For 10 films with (10-10) faces, the table gives the mean nearest-neighbour distance, work function and density of states near the Fermi level obtained from r2SCAN calculations in the unnamed code.

```
crystal         crystal structure                    film  mean nearest-neighbour distance (Å)  work function (eV)  DOS within 0.2 eV of the Fermi level (states/eV per atom)
ZrN(10-10)                      –  8 Å, Zr at the surface                                 2.23                3.63                                                        0.4
CoNiSi4(10-10)               R-3m                   4.4 Å                                 2.25                4.61                                                        0.4
VP(10-10)               NiAs type                  13.4 Å                                 2.35                4.85                                                        0.8
NbS(10-10)              NiAs type                  14.1 Å                                 2.46                4.15                                                        0.6
HfCr2(10-10)             P6_3/mmc                   8.6 Å                                 2.49                3.64                                                        1.0
CuSn(10-10)             NiAs type                  14.3 Å                                 2.57                4.44                                                        0.4
Ru(10-10)                     hcp                  14.0 Å                                 2.62                4.79                                                        1.2
W2Mo(10-10)             CdI2 type                  15.4 Å                                 2.65                4.32                                                        0.5
Pd(10-10)                       –  9 Å, Pd at the surface                                 2.66                5.19                                                        1.6
Ta6Nb(10-10)                  R-3                  10.6 Å                                 2.76                4.40                                                        1.2
```

Among these crystals, Ta6Nb(10-10) has the largest mean nearest-neighbour distance, at 2.76 Å, while ZrN(10-10) has the smallest, at 2.23 Å. The mean nearest-neighbour distance and the density of states near the Fermi level tend to rise together: crystals with a larger mean nearest-neighbour distance mostly show a higher density of states near the Fermi level. An exception is CuSn(10-10) against VP(10-10): CuSn(10-10) has the larger mean nearest-neighbour distance of the two (2.57 Å against 2.35 Å), yet its density of states near the Fermi level of 0.4 states/eV per atom is lower than that of VP(10-10) (0.8 states/eV per atom). Likewise, W2Mo(10-10) has a larger mean nearest-neighbour distance than HfCr2(10-10) (2.65 Å and 2.49 Å, respectively), but the density of states near the Fermi level of W2Mo(10-10) is lower, at 0.5 states/eV per atom against 1.0 states/eV per atom. Nearly equal in mean nearest-neighbour distance, at 2.65 Å and 2.66 Å, W2Mo(10-10) and Pd(10-10) still differ clearly in density of states near the Fermi level, at 0.5 states/eV per atom and 1.6 states/eV per atom.